## Effective electron mass, elastic constant C33 and elastic constant C11 of crystals of space group P3m1

Listed below are 11 crystals of space group P3m1 together with their effective electron mass, elastic constant C33 and elastic constant C11, each obtained from a PBEsol calculation in the unnamed code.

| crystal | electron mass (mₑ) | C33 (GPa) | C11 (GPa) |
|---|---|---|---|
| Rb2KTaNb2O9 | 0.7 | 238 | 235.3 |
| Rb2KTa2NbO9 | 0.5 | 261 | 255.1 |
| YSc3Al4In4N12 | 0.5 | 420 | 380.6 |
| Al6SbAs5 | 0.3 | 134 | 124.5 |
| Sc3GaIn2N6 | 0.3 | 127 | 229.0 |
| Al3GaIn2P6 | 0.2 | 162 | 135.5 |
| NaSbTe2 | 0.2 | 24 | 34.7 |
| AlGaInN3 | 0.1 | 364 | 295.9 |
| Zn5CdSe2S4 | 0.1 | 131 | 108.8 |
| CuAgBr2 | 0.1 | 75 | 48.1 |
| Zn4TeSe3 | 0.1 | 117 | 97.5 |

In terms of elastic constant C11, YSc3Al4In4N12 (380.6 GPa) and NaSbTe2 (34.7 GPa) mark the two ends of the range. On balance, a higher elastic constant C33 goes with a higher elastic constant C11 in this set.

One departure from the trend involves Al6SbAs5 and Sc3GaIn2N6. The elastic constant C33 is 134 GPa for Al6SbAs5 and 127 GPa for Sc3GaIn2N6, whereas the elastic constant C11 is 124.5 GPa and 229.0 GPa respectively, so the elastic constant C11 of Al6SbAs5 is lower despite its higher elastic constant C33. Averaged over the 3 crystals that contain nitrogen, the elastic constant C11 is 301.8 GPa. For the remaining crystals the average is 129.9 GPa.